### Band gaps in a set of crystals of four elements

Here we look at 11 crystals of four elements. Their band gaps were calculated with PBE0+D3(BJ)-ATM in the unnamed plane-wave code and are given in the table. We took the crystal structures as relaxed beforehand with r2SCAN. Unlike the other columns, the mean atomic mass is not calculated here but taken from the formula.

```
crystal	structure	band gap (eV)	mean atomic mass (u)
Mg4SiSnO8	F-43m	5.781	26.57
Ba2TaInO6	P4/mmm	2.631	66.64
LaYAl2O6	R32	6.934	37.78
Mg4HfSiO8	F-43m	6.878	30.84
Mg4TiSiO8	F-43m	7.310	21.51
Hf2NbVO8	I-4	3.420	52.40
Mg4SiGeO8	F-43m	6.678	23.28
Ba2NbInO6	P4/mmm	2.014	57.84
Sc2TaVO8	I-4	4.779	37.48
Mg2Zn2CdTe5	Imm2	2.958	92.98
Zr2NbVO8	I-4	3.350	37.86
```

Mg4TiSiO8 has the largest band gap here, 7.310 eV, while Ba2NbInO6 has the smallest band gap, 2.014 eV. The band gap and the mean atomic mass mostly move in opposite directions here.

The tendency does not hold everywhere. Compare LaYAl2O6 and Mg4SiSnO8: the band gap is 6.934 eV for LaYAl2O6 and 5.781 eV for Mg4SiSnO8, while the mean atomic mass is 37.78 u for LaYAl2O6 and 26.57 u for Mg4SiSnO8, so the mean atomic mass of LaYAl2O6 is higher. The 4 crystals that contain silicon have a mean band gap of 6.662 eV, the others one of 3.727 eV.